**Calculated electron affinity and ionisation energy for films that contain oxygen**

The electron affinity and ionisation energy of 9 films that contain oxygen were computed at the PW91 level with GPAW. The table below collects the results. These calculations started from structures that had already been relaxed with PBE.

<table>
<tr><th>crystal</th><th>crystal structure</th><th>film</th><th>electron affinity (eV)</th><th>ionisation energy (eV)</th></tr>
<tr><td>Li2O(110)</td><td>antifluorite</td><td>8.2 Å</td><td>1.52</td><td>4.854</td></tr>
<tr><td>Al2O3(0001)</td><td>R-3c</td><td>6.6 Å</td><td>2.02</td><td>6.910</td></tr>
<tr><td>NaCoO2(11-20)</td><td>R-3m</td><td>8.8 Å</td><td>3.36</td><td>3.400</td></tr>
<tr><td>ScPO4(110)</td><td>I4_1/amd</td><td>4.7 Å</td><td>3.86</td><td>7.893</td></tr>
<tr><td>SiGeO4(110)</td><td>C222_1</td><td>5.1 Å</td><td>4.27</td><td>8.482</td></tr>
<tr><td>SiO2(001)</td><td>P4_2/mnm</td><td>8.1 Å</td><td>4.43</td><td>6.911</td></tr>
<tr><td>InCuO2(11-20)</td><td>R-3m</td><td>10.1 Å</td><td>4.47</td><td>4.684</td></tr>
<tr><td>In2CO(11-20)</td><td>P3m1</td><td>7.4 Å</td><td>4.94</td><td>4.967</td></tr>
<tr><td>SnO2(100)</td><td>Pbcn</td><td>7.2 Å</td><td>6.70</td><td>7.817</td></tr>
</table>

SnO2(100) had the largest electron affinity in the table (6.70 eV), and Li2O(110) had the smallest electron affinity (1.52 eV). No clear relation between ionisation energy and electron affinity was seen in this table. Although ScPO4(110) and SnO2(100) were nearly matched in ionisation energy (7.893 eV against 7.817 eV), the electron affinity came out at 3.86 eV for ScPO4(110) and 6.70 eV for SnO2(100).